**Maximum atomic spin moments for a set of crystals of space group R-3c**

The maximum atomic spin moments in the following table were computed in the unnamed code with HSE06, for 9 crystals of space group R-3c. The relaxation of the structures was done separately, with PBEsol, before these calculations. The mean atomic mass is given by the formula alone, so it is not a calculated result.

```
crystal  max. spin moment of an atom (μB)  mean atomic mass (u)
Gd2O3                                 6.9                    72
Mn2O3                                 1.7                    32
V2O3                                  1.5                    30
NiCO3                                 1.7                    24
Cr2O3                                 2.4                    30
ScTiO3                                0.6                    28
Fe2O3                                 0.9                    32
FeCO3                                 3.5                    23
CrF3                                  2.4                    27
```

Of all the crystals here, Gd2O3 has the largest maximum atomic spin moment (6.9 μB), while ScTiO3 has the smallest (0.6 μB). Knowing the maximum atomic spin moment of one of these crystals doesn't tell you much about its mean atomic mass.